### Minimum direct gaps of crystals that contain scandium

SIESTA 5.4.2 calculations at the LDA level gave the minimum direct gaps of 13 crystals that contain scandium shown in the table. All structures used here had previously been relaxed with PBE. The mean atomic mass depends only on the formula and is therefore not a calculated result.

| crystal | structure | minimum direct gap (eV) | mean atomic mass (u) |
|---|---|---|---|
| ScAuSn | half-Heusler | 1.28 | 120.2 |
| ScBi3O6 | P-3m1 | 1.30 | 76.8 |
| ScNbPb2O6 | Amm2 | 2.77 | 64.8 |
| Sc2BiN3 | Immm | 1.32 | 56.8 |
| Y6ScInN8 | C2/m | 0.67 | 50.3 |
| ScGaIn2O6 | P-6m2 | 1.66 | 44.0 |
| ScTaGe2O8 | I-4 | 3.30 | 41.6 |
| Sr2ScNbO6 | P4/mmm | 0.87 | 40.9 |
| Sc3InN4 | P4/mmm | 0.23 | 38.2 |
| Sc2AlInN4 | I-4m2 | 1.44 | 36.0 |
| ScGaN2 | P-3m1 | 0.87 | 35.7 |
| K2NaScF6 | P4/mmm | 4.85 | 26.0 |
| ScAlN2 | P-3m1 | 1.28 | 25.0 |

K2NaScF6 has the largest minimum direct gap (4.85 eV) and Sc3InN4 the smallest (0.23 eV). No clear relation between the mean atomic mass and the minimum direct gap can be seen in this table.

Not all of these crystals are necessarily possible to make, and this is not shown by calculations of this kind. Some exist only on paper.